Elastic constant C33, entropy at 298 K and lattice parameter c for a set of crystals of space group I4_1/a

Below, 7 crystals of space group I4_1/a are listed together with their elastic constant C33, entropy at 298 K and lattice parameter c. All values were computed in VASP with PBEsol.

```
crystal  C33 (GPa)  entropy at 298 K (J/(K·mol of atoms))  c (Å)
ZrGeO4      323.78                                  16.08  10.54
SnSiO4      220.05                                  14.59  10.70
CaWO4       128.46                                  21.65  11.25
BiPO4       196.69                                  19.26  11.65
SrWO4       104.24                                  23.63  11.84
BaWO4        82.92                                  26.03  12.53
SrWS4        48.81                                  36.14  15.47
```

Elastic constant C33 and entropy at 298 K are negatively correlated in this set: crystals whose elastic constant C33 is higher mostly have a lower entropy at 298 K. The trend does not hold for ZrGeO4 and SnSiO4. Although the elastic constant C33 of ZrGeO4, 323.78 GPa, is higher than that of SnSiO4, 220.05 GPa, the entropy at 298 K of ZrGeO4 (16.08 J/(K·mol of atoms)) is higher than that of SnSiO4 (14.59 J/(K·mol of atoms)).